Computed Poisson's ratio, formation energy and maximum zone-centre phonon frequency without LO shift across crystals of space group Pc

Here are 20 crystals of space group Pc, with their Poisson's ratio, formation energy and maximum zone-centre phonon frequency without LO shift as calculated with MACE-MPA-0 using MACE. Unlike the other columns, the mean atomic mass needs no calculation, since the formula alone fixes it.

```
crystal,Poisson's ratio,formation energy (eV/atom),mean atomic mass (u),"max. phonon at Γ, no LO shift (cm⁻¹)"
Al4As3P,0.3136,-0.52,45,388.0
HfVSe4,0.2812,-0.80,91,202.4
Na2BeSiO4,0.2489,-2.59,18,976.2
LuTaO4,0.3139,-3.45,70,803.4
ZrGeO4,0.3120,-2.62,38,721.9
Zn2SiGeN4,0.2637,-0.54,36,839.4
Li2MgSnS4,0.2887,-1.06,36,378.8
HfGeO4,0.3024,-2.72,53,740.5
HfTiSe4,0.2654,-1.03,90,192.8
Cd2SiSnN4,0.3208,-0.17,53,750.0
TaNbP2,0.2604,-0.92,84,308.6
BeAg2SiO4,0.3488,-1.87,40,911.2
HfNbO4,0.3262,-3.09,56,631.8
TiNbO4,0.3125,-2.82,34,539.6
Fe2SbAsS2,0.2184,-0.38,62,407.8
HfTiS4,0.2694,-1.27,59,327.0
SnSiO4,0.2047,-2.22,35,1032.4
Zn2SiGeSb4,0.3332,0.01,90,312.0
In4As3P,0.3245,-0.24,89,300.7
Zn2SiGeAs4,0.3134,-0.18,66,362.4
```

SnSiO4 tops the list for maximum zone-centre phonon frequency without LO shift with 1032.4 cm⁻¹, while HfTiSe4 comes last with 192.8 cm⁻¹. Where the mean atomic mass is higher, the maximum zone-centre phonon frequency without LO shift is mostly lower. Not every pair fits. With a mean atomic mass of 70 u, LuTaO4 is ahead of Li2MgSnS4 at 36 u, but its maximum zone-centre phonon frequency without LO shift of 803.4 cm⁻¹ is higher than the 378.8 cm⁻¹ of Li2MgSnS4.